### Calculated defect formation energy, gap between filled and empty levels, outward shift of the neighbours and maximum shift of a host atom of point defects in crystals that contain gallium

The table lists the defect formation energy, gap between filled and empty levels, outward shift of the neighbours and maximum shift of a host atom of 11 point defects in crystals that contain gallium, as calculated at the PBE level with the unnamed plane-wave code.

```
crystal       crystal structure                                                       defect  defect formation energy (eV)  gap between filled and empty levels (eV)  mean outward shift of neighbours (Å)  max. shift of a host atom (Å)
YGaIn2O6                     R3                           Ga-on-Y antisite, cell of 40 atoms                         4.862                                     1.693                                  -0.2                          0.237
Al3GaO6                      R3                   Al vacancy (site 3 of 3), cell of 69 atoms                        11.730                                     0.000                                   0.2                          0.185
Al4Ga4Sb5As3                 Cm                   Ga vacancy (site 2 of 4), cell of 31 atoms                         2.364                                     0.000                                  -0.2                          0.538
GaBiO3                      R3c                          Bi-on-Ga antisite, cell of 30 atoms                         3.317                                     2.453                                   0.3                          0.336
ScGaIn2O6                    R3            Ga-on-In antisite (site 2 of 2), cell of 40 atoms                        -0.315                                     2.197                                  -0.1                          0.155
Ga2AsP                    P-4m2                           P-on-As antisite, cell of 32 atoms                        -0.168                                     0.831                                  -0.1                          0.066
AlGa2In5Sb8                Amm2  In-on-Sb antisite (next to 2 Ga and 2 In), cell of 32 atoms                         1.236                                     0.000                                   0.0                          0.120
ScGaO3                       Cm            Ga-on-Sc antisite (6-fold site), cell of 30 atoms                         4.445                                     2.576                                  -0.1                          0.103
Ga3InO6                      R3                    O vacancy (site 2 of 2), cell of 39 atoms                         3.739                                     1.489                                  -0.1                          0.502
YScGaN3                    P3m1                           Y-on-Ga antisite, cell of 24 atoms                        -2.531                                     0.505                                   0.1                          0.099
GaAlP2                    P-4m2                                  P vacancy, cell of 31 atoms                         3.859                                     0.000                                  -0.2                          0.245
```

No systematic dependence of the gap between filled and empty levels on the maximum shift of a host atom can be discerned from these data. The 4 crystals that contain aluminium have a mean gap between filled and empty levels of 0.000 eV, while the mean for the others is 1.678 eV.

Neutral defects are considered, with energies referred to exchange of atoms with the pure elements.